## Calculated density and volume per atom of crystals of space group Pnma that contain oxygen

The density and volume per atom given here for 15 crystals of space group Pnma that contain oxygen are calculated values, obtained with SevenNet-0 in SevenNet. The mean atomic mass is not a result of the calculations but follows from the chemical formula. These results do not indicate whether every crystal listed can be made, and some of the crystals exist only on paper.

| crystal | density (g/cm³) | mean atomic mass (u) | volume per atom (Å³) |
|---|---|---|---|
| NaLiO | 2.5 | 15 | 10.2 |
| Mg2SiO4 | 3.1 | 20 | 10.7 |
| LiZnPO4 | 3.8 | 24 | 10.5 |
| GaHO2 | 5.0 | 26 | 8.5 |
| LiVAsO5 | 3.7 | 27 | 11.9 |
| Ti2O3 | 5.2 | 29 | 9.2 |
| NaCaAsO4 | 3.2 | 29 | 14.9 |
| LiCdPO4 | 4.2 | 31 | 12.1 |
| NaSbO3 | 5.4 | 39 | 11.8 |
| YNiO3 | 5.9 | 39 | 11.1 |
| NaCdAsO4 | 4.5 | 39 | 14.4 |
| LiHgPO4 | 5.7 | 43 | 12.6 |
| SrZnO2 | 5.4 | 46 | 14.3 |
| Cs2PO3F | 3.9 | 52 | 22.2 |
| LaLuO3 | 8.2 | 72 | 14.7 |

A general tendency is observed for the volume per atom and the mean atomic mass to rise together. One departure is seen for NaCaAsO4, whose volume per atom of 14.9 Å³ is larger than the 12.6 Å³ of LiHgPO4, while its mean atomic mass of 29 u is lower than the 43 u of LiHgPO4. A steady rise of the volume per atom is found along the series LiZnPO4 10.5 Å³, LiCdPO4 12.1 Å³, LiHgPO4 12.6 Å³, where only one element changes down a group. NaCaAsO4 and LaLuO3 have nearly the same volume per atom (14.9 Å³ and 14.7 Å³), but clearly different values of mean atomic mass (29 u and 72 u).